### A table of ionisation energy, band gap and electron affinity for films with (010) faces

The table below lists the ionisation energy, band gap and electron affinity of 9 films with (010) faces, calculated with LDA in GPAW 26.7.0. The structures themselves were relaxed with PBEsol, not with the method used for the values.

| crystal | crystal structure | film | ionisation energy (eV) | band gap (eV) | electron affinity (eV) |
|---|---|---|---|---|---|
| Li4TaAlO6(010) | Amm2 | 15.5 Å | 5.374 | 3.09 | 2.3 |
| ScAlN2(010) | Pmmn | 4.4 Å | 4.189 | 1.41 | 2.8 |
| Sn2Pb3Te3Se2(010) | Imm2 | 6.3 Å | 4.198 | 0.72 | 3.5 |
| Al3SbAsP(010) | Cm | 4.1 Å | 5.739 | 1.75 | 4.0 |
| Al2GaP3(010) | Imm2 | 11.6 Å | 5.630 | 1.20 | 4.4 |
| SnS(010) | Pnma | 10.0 Å | 5.210 | 0.78 | 4.4 |
| Ge2N2O(010) | Cmc2_1 | 8.7 Å | 6.746 | 1.82 | 4.9 |
| AlIn2P3(010) | Cc | 6.1 Å | 5.511 | 0.54 | 5.0 |
| Si2GeN4(010) | P2_1/m | 4.5 Å | 6.048 | 0.65 | 5.4 |

Compare the ionisation energy and electron affinity columns: a higher ionisation energy tends to go with a larger electron affinity. Not every pair follows this. For Li4TaAlO6(010) and Sn2Pb3Te3Se2(010) the ionisation energy is 5.374 eV and 4.198 eV, and the electron affinity is 2.3 eV and 3.5 eV, so Li4TaAlO6(010) has the higher ionisation energy but the smaller electron affinity. Al3SbAsP(010) is another exception: its ionisation energy is higher than that of AlIn2P3(010) (5.739 eV against 5.511 eV), yet its electron affinity is smaller (4.0 eV against 5.0 eV). The electron affinity ranges from 2.3 eV for Li4TaAlO6(010) up to 5.4 eV for Si2GeN4(010).